## Calculated lattice parameter a and band gap for crystals of space group P3m1 that contain sulfur

For 9 crystals of space group P3m1 that contain sulfur, I give the lattice parameter a and band gap below. These are calculated values, obtained with PW91 as implemented in VASP. Unlike the other columns, the mean atomic mass follows from the formula alone.

| crystal | a (Å) | band gap (eV) | mean atomic mass (u) |
|---|---|---|---|
| Mg2Zn2SeS3 | 3.988 | 1.9 | 44.32 |
| Zn2CdHgS4 | 4.020 | 0.6 | 71.50 |
| Mg2Zn4Se5S | 4.070 | 1.5 | 61.42 |
| Mg3SeS2 | 4.090 | 2.7 | 36.00 |
| Zn3TeSeS | 4.098 | 0.3 | 72.46 |
| Zn6Te2Se3S | 4.130 | 0.3 | 76.37 |
| LaAgSO | 4.196 | 0.2 | 73.71 |
| MgCdTeS | 4.393 | 0.6 | 74.09 |
| Cd3TeSeS | 4.419 | 0.0 | 95.98 |

Where the mean atomic mass is higher, the band gap is usually smaller. Compare MgCdTeS with Zn3TeSeS: MgCdTeS has the higher mean atomic mass (74.09 u versus 72.46 u), but a band gap (0.6 eV) that is larger than that of Zn3TeSeS (0.3 eV). Whether each crystal here can actually be made is beyond what these calculations show. Some exist only on paper.